Below, density of states near the Fermi level, distance to the site's neighbours and change in volume per atom for 12 phosphorus-doped crystals. All of it was calculated in VASP 6.6.1 at the PBEsol level.

| crystal | crystal structure | defect | DOS within 0.4 eV of the Fermi level (states/eV per atom) | mean distance to neighbours (Å) | change in volume (%) |
|---|---|---|---|---|---|
| OsO2 | P4_2/mnm | P-doped, cell of 24 atoms | 0.540 | 2.128 | 4.301 |
| AgBiTe2 | R-3m | P-doped, cell of 28 atoms | 0.312 | 2.763 | −2.095 |
| Mg2Ag2CO | R3m | P-doped, −0.8% biaxial strain in the (0001) plane, cell of 24 atoms | 0.251 | 2.473 | 2.372 |
| Ti2C | I4_1/amd | P-doped, cell of 24 atoms | 0.599 | 2.307 | 3.844 |
| PtTe | R-3m | P-doped, +1% biaxial strain in the (0001) plane, cell of 28 atoms | 0.454 | 2.289 | −0.345 |
| TaNbN2 | P-6m2 | P-doped, cell of 36 atoms | 0.218 | 2.333 | 2.863 |
| Hf2TiCN2 | P3m1 | P-doped, cell of 24 atoms | 0.293 | 2.385 | 3.832 |
| Hf3CN2 | P-3m1 | P-doped, cell of 24 atoms | 0.284 | 2.417 | 3.542 |
| GeSb2Te4 | R-3m | P-doped, cell of 28 atoms | 0.466 | 2.853 | −2.111 |
| In2TeSe | R-3m | P-doped, cell of 28 atoms | 0.429 | 2.782 | −1.479 |
| Ti3WC4 | R-3m | P-doped, cell of 32 atoms | 0.232 | 2.360 | 3.334 |
| HfC | rock salt | P-doped, cell of 32 atoms | 0.156 | 2.438 | 2.639 |

On the whole, the crystals with a larger distance to the site's neighbours are the ones with a smaller change in volume per atom. P-doped Hf3CN2 breaks this: its distance to the site's neighbours is larger than that of P-doped PtTe, 2.417 Å against 2.289 Å, yet its change in volume per atom is larger, 3.542 % against −0.345 %. The largest change in volume per atom belongs to P-doped OsO2, at 4.301 %, and the smallest change in volume per atom to P-doped GeSb2Te4, at −2.111 %. The mean change in volume per atom is −1.508 % for the 4 crystals that contain tellurium and 3.341 % for all the others.